### Computed net spin moments per atom for a set of crystals of space group R-3m

The table below lists the net spin moments per atom of 14 crystals of space group R-3m, as calculated with WC in SIESTA 5.4.2. These calculations start from structures relaxed in a preceding step with PBEsol. The mean atomic mass is taken from the chemical formula and does not depend on the calculations.

```
crystal     mean atomic mass (u)  net moment per atom (μB)
Ru6GeSn                      100                     0.307
Ta4CrC5                       84                     0.180
CoAg                          83                     0.843
Co4Ag3Pd                      83                     0.906
CoPd                          83                     1.068
Co7Mo6                        76                     0.132
CoNi6Pt                       76                     0.703
Fe3Pd                         68                     2.111
NiCu                          61                     0.095
CoNi                          59                     1.143
Ba3Mn2O8                      50                     0.308
CoO                           37                     0.000
NiO                           37                     0.000
Na2TaMn3O8                    37                     0.856
```

Although the net spin moment per atom of CoAg (0.843 μB) is close to that of Na2TaMn3O8 (0.856 μB), their mean atomic mass differs clearly, at 83 u against 37 u. Within this set of crystals, the mean atomic mass does not depend on the net spin moment per atom in any evident manner. A mean net spin moment per atom of 1.362 μB is found for the 3 crystals that contain palladium, and one of 0.415 μB for the remaining crystals.